Here are 15 crystals that contain nickel. Their Poisson's ratio and net spin moment per atom were calculated with PBEsol in VASP.

| crystal | Poisson's ratio | net moment per atom (μB) |
|---|---|---|
| NiPd (WC type) | 0.358 | 0.5 |
| Fe2CoNi (Pmmm) | 0.322 | 1.8 |
| Mn2ZnNi (P4/mmm) | 0.327 | 1.8 |
| Ni3Au (Cu3Au type) | 0.331 | 0.4 |
| NiAg2Rh (P4/mmm) | 0.348 | 0.2 |
| Co2NiAg (P4/mmm) | 0.313 | 1.0 |
| Ba2NiMoO6 (Fm-3m) | 0.283 | 0.2 |
| VNiP (half-Heusler) | 0.400 | 0.6 |
| NiAg (P4/mmm) | 0.349 | 0.1 |
| Mn2FeNi (P4/mmm) | 0.310 | 1.9 |
| Sr3NiO4 (Pm-3m) | 0.273 | 0.2 |
| MnGaNi2 (Heusler) | 0.382 | 1.0 |
| AlCoNiRu (F-43m) | 0.348 | 0.5 |
| Ti3Ni2 (P-3m1) | 0.393 | 0.4 |
| Rb2NiO2 (I4/mmm) | 0.302 | 0.4 |

The Poisson's ratio ranges from 0.273 for Sr3NiO4 to 0.400 for VNiP. In this set, the net spin moment per atom shows no clear trend with the Poisson's ratio. Similar Poisson's ratio does not mean similar net spin moment per atom: Co2NiAg and Mn2FeNi have 0.313 and 0.310, but 1.0 μB and 1.9 μB. Split the table: the 3 crystals that contain oxygen average 0.286 in Poisson's ratio, the others 0.348.